Fermi velocity and density for a set of crystals that contain germanium

The Fermi velocity and density listed here for 6 crystals that contain germanium are calculated values (PBEsol, GPAW 26.7.0).

| crystal | mean Fermi velocity (×10⁵ m/s) | density (g/cm³) |
|---|---|---|
| TiTaGe2 (Cmmm) | 4.411 | 9.682 |
| PdPtGe (I-4m2) | 9.796 | 12.707 |
| InCo2Ge (Heusler) | 4.551 | 9.519 |
| MgZnAgGe (F-43m) | 9.784 | 6.476 |
| TaGe2Sb (R3m) | 3.866 | 9.221 |
| GePb (I-4m2) | 11.905 | 9.379 |

The highest density belongs to PdPtGe, at 12.707 g/cm³, and the lowest density to MgZnAgGe, at 6.476 g/cm³. A plot of Fermi velocity against density for these crystals would show scatter rather than a trend. With almost equal densities, 9.519 g/cm³ for InCo2Ge and 9.379 g/cm³ for GePb, the two crystals still differ clearly in Fermi velocity: 4.551 ×10⁵ m/s against 11.905 ×10⁵ m/s.